## Calculated minimum direct gaps across crystals of space group P4/mmm that contain oxygen

Calculations with HSE06@PBE in GPAW supplied the minimum direct gaps shown here for 13 crystals of space group P4/mmm that contain oxygen. All crystal structures had been relaxed with LDA before these calculations. Mean atomic mass is not a calculated result but follows from the chemical formula.

```
crystal,mean atomic mass (u),minimum direct gap (eV)
Ba2TaAlO6,58,3.107
ZrHf2Pb3O9,81,3.501
ZrSnPb2O6,72,3.573
TaInPb2O6,81,3.627
HfSnPb2O6,81,3.634
Sr2ZrPbO6,57,4.081
BaCaSn2O6,51,4.325
MgZnO2,30,4.899
BaSrZr2O6,50,5.457
BaCaZr2O6,46,5.515
Ca2ZrSnO6,39,5.545
Mg3ZnO4,25,5.619
Sr2ZrSnO6,48,5.850
```

Values of minimum direct gap range from 3.107 eV for Ba2TaAlO6 up to 5.850 eV for Sr2ZrSnO6. Mean atomic mass and minimum direct gap tend to move in opposite directions here: where the mean atomic mass is higher, the minimum direct gap is usually smaller. TaInPb2O6 and Ba2TaAlO6 run against this tendency: TaInPb2O6 has the higher mean atomic mass of the two (81 u against 58 u), yet its minimum direct gap is larger (3.627 eV against 3.107 eV). For BaCaSn2O6 and BaSrZr2O6, the mean atomic mass hardly differs (51 u against 50 u), while the minimum direct gap does (4.325 eV against 5.457 eV).